# Formation energy and mean nearest-neighbour distance of crystals of space group P6_3/mmc that contain germanium

Calculated data: formation energy and mean nearest-neighbour distance of 7 crystals of space group P6_3/mmc that contain germanium. Method: PET-OMat-S. Program: UPET. Mean atomic mass comes from the formula alone, not from the calculations.

\begin{tabular}{lrrr}
\hline
crystal & formation energy (eV/atom) & mean nearest-neighbour distance (Å) & mean atomic mass (u) \\
\hline
Pt2Ge & -0.25 & 2.595 & 154 \\
Pd2Ge & -0.41 & 2.612 & 95 \\
GdCrGe3 & -0.36 & 2.605 & 85 \\
FeGe & 0.37 & 2.367 & 64 \\
Co2Ge & -0.09 & 2.375 & 63 \\
Ni2Ge & -0.28 & 2.394 & 63 \\
MnFeGe & -0.07 & 2.425 & 61 \\
\hline
\end{tabular}

For mean nearest-neighbour distance, the top value is 2.612 Å, for Pd2Ge. The bottom value is 2.367 Å, for FeGe. Mean nearest-neighbour distance and formation energy tend to move in opposite directions. Where the mean nearest-neighbour distance is larger, the formation energy is mostly lower. Compare Pt2Ge with Ni2Ge. Pt2Ge has the larger mean nearest-neighbour distance (2.595 Å against 2.394 Å), but its formation energy is higher (-0.25 eV/atom against -0.28 eV/atom).